### The Debye temperature, density and elastic constant C33 of crystals of space group P-6m2 from calculation

Using SevenNet 0.13.0 and SevenNet-0, we determined the Debye temperature, density and elastic constant C33 of 16 crystals of space group P-6m2. The table summarizes these results. Values of the mean atomic mass were taken from the formula of each crystal rather than from the calculations.

```
crystal   elastic Debye temperature (K)  density (g/cm³)  mean atomic mass (u)  C33 (GPa)
NaLiHg                           125.46            5.190                    77         19
Ti4TeO3                          303.79            6.091                    46        245
AlCo2Ag                          335.63            7.855                    63        174
CoCu7                            269.02            8.163                    63        231
ZrMo3N4                          384.52            8.405                    54        442
InNi2Sb                          234.26            8.444                    88        167
NbCo6Mo                          346.29            9.502                    68        316
NbRh6Mo                          305.65           11.370                   101        360
Hf2V                             166.86           11.557                   136        164
ZrHf3N4                          438.71           11.967                    85        500
Ta3Nb2N5                         531.76           12.045                    80        765
TaRh6Mo                          292.91           12.620                   112        364
W2MoC3                           493.46           13.124                    83        776
Ta2CO                            288.89           14.349                    97        491
Ir3Ru7                           232.52           15.036                   128        390
NbIr6Mo                          273.13           18.564                   168        423
```

The extremes of the elastic constant C33 were 776 GPa for W2MoC3 and 19 GPa for NaLiHg. In general, a higher elastic constant C33 went together with a higher Debye temperature, although not in every case.

One deviation concerned Ir3Ru7 and AlCo2Ag. Although Ir3Ru7 had the higher elastic constant C33, with 390 GPa against 174 GPa, its Debye temperature (232.52 K) was lower than that of AlCo2Ag (335.63 K). The mean elastic constant C33 was 569 GPa among the 3 crystals that contain nitrogen and 317 GPa among the others.